Crystals of space group R3m that contain sulfur: band gap and lattice parameter a

For 6 crystals of space group R3m that contain sulfur I have put together the band gap and lattice parameter a below. None of these numbers are measured. They come from PBE+rVV10L calculations run in VASP. Unlike the other columns, the mean atomic mass is simply worked out from the formula and is not a computed result.

\begin{tabular}{lrrr}
\hline
crystal & mean atomic mass (u) & band gap (eV) & a (Å) \\
\hline
Ge4SnSeS4 & 62 & 0.284 & 3.8880 \\
MoTeS & 85 & 0.486 & 3.3518 \\
TaS2 & 82 & 0.000 & 3.3234 \\
MoSeS & 69 & 0.853 & 3.2394 \\
WS2 & 83 & 1.113 & 3.1715 \\
MoS2 & 53 & 0.975 & 3.1702 \\
\hline
\end{tabular}

Of the crystals in the table, Ge4SnSeS4 has the largest lattice parameter a (3.8880 Å) and MoS2 the smallest lattice parameter a (3.1702 Å). There is a tendency for a larger band gap to go with a smaller lattice parameter a. It is a tendency, not a strict rule. The tendency does not hold for Ge4SnSeS4 and TaS2. Although Ge4SnSeS4 has a larger band gap (0.284 eV against 0.000 eV), its lattice parameter a (3.8880 Å) is larger than that of TaS2 (3.3234 Å).